# Crystals that contain gold: calculated density, minimum direct gap and volume per atom

The table below collects the calculated density, minimum direct gap and volume per atom of 8 crystals that contain gold, obtained with r2SCAN+D3(BJ) in GPAW.

```
crystal             density (g/cm³)  minimum direct gap (eV)  volume per atom (Å³)
AuSbF4 (Cmmm)                  6.06                    0.987                  18.0
Ca2AuAs (Heusler)              6.33                    0.542                  23.1
AuCl (P4_2/ncm)                7.86                    2.107                  24.6
AlCd2AuSe4 (I-42m)             6.08                    0.729                  26.1
Ag3AuCl4 (P-43m)               5.21                    1.021                  26.4
Sr2AuAs (Heusler)              6.87                    1.144                  27.0
Ba2AuAs (Heusler)              7.21                    1.062                  31.5
AuI (P4_2/ncm)                 8.27                    2.002                  32.5
```

Of the crystals listed, AuCl has the largest minimum direct gap, 2.107 eV, and Ca2AuAs the smallest, 0.542 eV. As a rule, the density tends to be higher where the minimum direct gap is larger.

Against this tendency, Ag3AuCl4 has a larger minimum direct gap than Ca2AuAs (1.021 eV against 0.542 eV) but a lower density (5.21 g/cm³ against 6.33 g/cm³). The minimum direct gap shows no consistent trend across the series Ca2AuAs 0.542 eV, Sr2AuAs 1.144 eV, Ba2AuAs 1.062 eV.